Net spin moment per atom, degree of spin polarisation near the Fermi level and density of states near the Fermi level of crystals that contain manganese

For 14 crystals that contain manganese, the net spin moment per atom, degree of spin polarisation near the Fermi level and density of states near the Fermi level were calculated with LDA. The program used was PySCF. The table below shows the results. The structures used here are not relaxed with the same method. They were relaxed earlier with PBEsol. The mean atomic mass follows from the chemical formula alone, so it is not a calculated result.

```
crystal             net moment per atom (μB)  mean atomic mass (u)  degree of spin polarisation (%)  DOS within 0.2 eV of the Fermi level (states/eV per atom)
MnFePt2 (Pmmm)                           1.8                125.24                             20.6                                                      0.967
MnCoCuPt (Pmmm)                          1.3                 93.12                             18.6                                                      1.082
MnCoNiPt (Pmmm)                          1.2                 91.91                             16.8                                                      1.267
Mn3Pt (Cu3Au type)                       0.4                 89.97                             15.8                                                      1.224
Mn3Zn2Au (P-3m1)                         1.8                 82.09                             52.6                                                      0.729
MnCo2Ge (Heusler)                        1.3                 61.36                             92.7                                                      0.322
MnGaCo2 (Heusler)                        1.0                 60.63                             62.3                                                      0.604
MnAlGe (P4/nmm)                          0.6                 51.52                             30.4                                                      0.648
MnCo2Si (Heusler)                        1.2                 50.22                             98.2                                                      0.299
Mn3GeC (Pm-3m)                           0.6                 49.89                             36.8                                                      0.656
Mn3GaC (Pm-3m)                           0.8                 49.31                             39.5                                                      0.790
Ba2MnFeO6 (P4/mmm)                       0.7                 48.14                             64.1                                                      0.349
Mn3NiN (Pm-3m)                           1.5                 47.50                              9.9                                                      0.910
Mn3AlC (Pm-3m)                           0.8                 40.76                             42.3                                                      0.770
```

Of all crystals in the table, MnCo2Si has the highest degree of spin polarisation near the Fermi level and Mn3NiN the lowest. Crystals with a higher degree of spin polarisation near the Fermi level mostly have a lower density of states near the Fermi level. This is a tendency, not a strict rule. Compare Mn3AlC and MnAlGe. Mn3AlC has the higher degree of spin polarisation near the Fermi level, 42.3 % against 30.4 %. Its density of states near the Fermi level, however, is higher: 0.770 states/eV per atom against 0.648 states/eV per atom. MnCoCuPt and Mn3NiN break the tendency too. The degree of spin polarisation near the Fermi level of MnCoCuPt is higher, at 18.6 % compared with 9.9 % for Mn3NiN, but its density of states near the Fermi level is higher, at 1.082 states/eV per atom compared with 0.910 states/eV per atom. Split the table in two groups. The 4 crystals that contain platinum have a mean degree of spin polarisation near the Fermi level of 18.0 %, and all others have a mean of 52.9 %.